The electron affinity, band gap and ionisation energy of 9 films with (110) faces appear in the table that follows. They come from calculations with PBE+D3(BJ), carried out in CP2K. Before these calculations were made, each structure was relaxed using PBEsol.

```
crystal,crystal structure,film,electron affinity (eV),band gap (eV),ionisation energy (eV)
In2Si2O7(110),C2/m,15.6 Å,5.098,2.29,7.4
NaF(110),rock salt,16.4 Å,1.246,4.97,6.2
AlCuSe2(110),I-42d,3.9 Å,3.386,2.47,5.9
MgS(110),rock salt,7.3 Å,3.772,1.66,5.4
MgSiN2(110),I-42d,9.8 Å,2.786,2.62,5.4
InN(110),zinc blende,10.6 Å,4.755,0.45,5.2
LiAgTe(110),half-Heusler,9.2 Å,3.166,1.21,4.4
Ca2ZnN2(110),I4/mmm,10.0 Å,2.565,0.98,3.5
LiZnN(110),half-Heusler,6.9 Å,2.345,0.55,2.9
```

No crystal in the table exceeds the band gap of NaF(110), which is 4.97 eV, and none falls below that of InN(110), which is 0.45 eV. As a general tendency, where the ionisation energy is higher, the band gap is larger too. This does not hold for every pair. Although the ionisation energy of In2Si2O7(110) (7.4 eV) is higher than that of MgSiN2(110) (5.4 eV), the band gap of In2Si2O7(110) is smaller: 2.29 eV against 2.62 eV. Taking the 4 crystals that contain nitrogen on their own, we find a mean band gap of 1.15 eV. For the remainder the mean is 2.52 eV.